The table lists the density and mean nearest-neighbour distance of 12 crystals of space group Pmn2_1 that contain copper. We calculate all values with PET-OMAD-S in UPET 0.3.1.

| crystal | density (g/cm³) | mean nearest-neighbour distance (Å) |
|---|---|---|
| InCuAg2 | 10.01 | 2.791 |
| TiAl2Cu | 4.72 | 2.599 |
| CuAg2Sb | 9.63 | 2.787 |
| CuAg2Pb | 11.11 | 2.779 |
| CuAgAs2S2 | 5.15 | 2.301 |
| LiCuI2 | 4.68 | 2.619 |
| CuAg2Sn | 9.89 | 2.805 |
| GaCuSe2 | 5.57 | 2.367 |
| ZnCu2PbS4 | 5.44 | 2.312 |
| Cu3PS4 | 4.34 | 2.151 |
| Cu2AgSn | 9.60 | 2.699 |
| LiCuCl2 | 3.06 | 2.298 |

The mean nearest-neighbour distance ranges from 2.151 Å for Cu3PS4 to 2.805 Å for CuAg2Sn. A higher density mostly goes with a larger mean nearest-neighbour distance in this set. The trend does not hold for ZnCu2PbS4 and LiCuI2. Although the density of ZnCu2PbS4 is higher (5.44 g/cm³ against 4.68 g/cm³), its mean nearest-neighbour distance is smaller (2.312 Å against 2.619 Å). We find a further counterexample in CuAg2Pb and CuAg2Sn. With 11.11 g/cm³, CuAg2Pb has the higher density, while CuAg2Sn reaches 9.89 g/cm³. The mean nearest-neighbour distance of CuAg2Pb, however, is smaller, at 2.779 Å compared with 2.805 Å for CuAg2Sn.